**Calculated mean nearest-neighbour distance, minimum optical phonon frequency and maximum zone-centre phonon frequency without LO shift of crystals of space group Pmmn**

Using VASP, the mean nearest-neighbour distance, minimum optical phonon frequency and maximum zone-centre phonon frequency without LO shift of 10 crystals of space group Pmmn were calculated with PBEsol. The results are tabulated below.

```
crystal	mean nearest-neighbour distance (Å)	min. optical phonon at Γ (cm⁻¹)	max. phonon at Γ, no LO shift (cm⁻¹)
CdPbS2	2.7277	-40.82	251.77
CaYb	3.7723	18.66	171.55
NiAg5Sn2	2.8082	36.70	179.25
ZrHfO4	2.0670	41.49	663.19
NaMg	3.2626	70.50	201.61
Ru3Sb	2.6727	87.47	238.57
NiPdSi2	2.3673	96.58	417.79
HfTiN2	2.1491	130.06	583.13
MgZnO2	2.1051	132.16	527.04
NiSi	2.3344	178.51	415.83
```

Crystals with a larger mean nearest-neighbour distance mostly have a lower maximum zone-centre phonon frequency without LO shift. One exception is given by CdPbS2 and Ru3Sb, with values of mean nearest-neighbour distance of 2.7277 Å and 2.6727 Å and values of maximum zone-centre phonon frequency without LO shift of 251.77 cm⁻¹ and 238.57 cm⁻¹. Here the crystal with the larger mean nearest-neighbour distance, CdPbS2, has the higher maximum zone-centre phonon frequency without LO shift. The mean nearest-neighbour distance ranges from 2.0670 Å for ZrHfO4 to 3.7723 Å for CaYb.

The structure is not stable in this form wherever an imaginary phonon frequency is found. In the table, these frequencies are given as negative numbers.